# Computed formation energy, effective hole mass and density for a set of crystals of space group P3m1

For 10 crystals of space group P3m1, the table reports formation energy, effective hole mass and density as obtained from calculations with PBEsol. These calculations were carried out in SIESTA 5.4.2.

```
crystal      formation energy (eV/atom)  hole mass (mₑ)  density (g/cm³)
Zn3HgSe2S2                        -0.61           0.273             5.79
MgZnTe2                           -0.52           0.320             4.69
Zn2PI                             -0.28           0.243             4.74
Al2GaAsP2                         -0.48           0.221             3.35
Mg3Zn2CdS6                        -1.09           0.601             3.17
MgZn2SeS2                         -0.99           0.365             3.86
ZrHfTiPb3O9                       -2.58           0.609             8.82
Li4S3O                            -1.11           1.001             2.05
AlGaSbAs                          -0.23           0.120             4.66
MgZnCd2Se4                        -0.72           0.292             4.87
```

The effective hole mass varies without a clear dependence on the density. At 8.82 g/cm³, the density of ZrHfTiPb3O9 is the highest in the set. At 2.05 g/cm³, that of Li4S3O is the lowest.